The table below gives the band gap and lattice parameter a of 7 crystals of space group R3 that contain oxygen, calculated with r2SCAN in the unnamed code.

| crystal | band gap (eV) | a (Å) |
|---|---|---|
| CdBiO3 | 1.16 | 5.82 |
| Cd2BiSbO6 | 2.15 | 5.71 |
| CdSbO3 | 1.57 | 5.67 |
| TaNbAg2O6 | 2.31 | 5.53 |
| Na2TaNbO6 | 3.29 | 5.48 |
| Li2TaNbO6 | 4.06 | 5.14 |
| TaNbH2O6 | 2.81 | 4.65 |

Taken as a whole, the table suggests that a smaller band gap usually accompanies a larger lattice parameter a. An exception is Cd2BiSbO6 compared with CdSbO3: although the lattice parameter a of Cd2BiSbO6 is larger (5.71 Å against 5.67 Å), its band gap is larger (2.15 eV against 1.57 eV). Of the crystals listed, CdBiO3 has the largest lattice parameter a, at 5.82 Å, and TaNbH2O6 the smallest lattice parameter a, at 4.65 Å.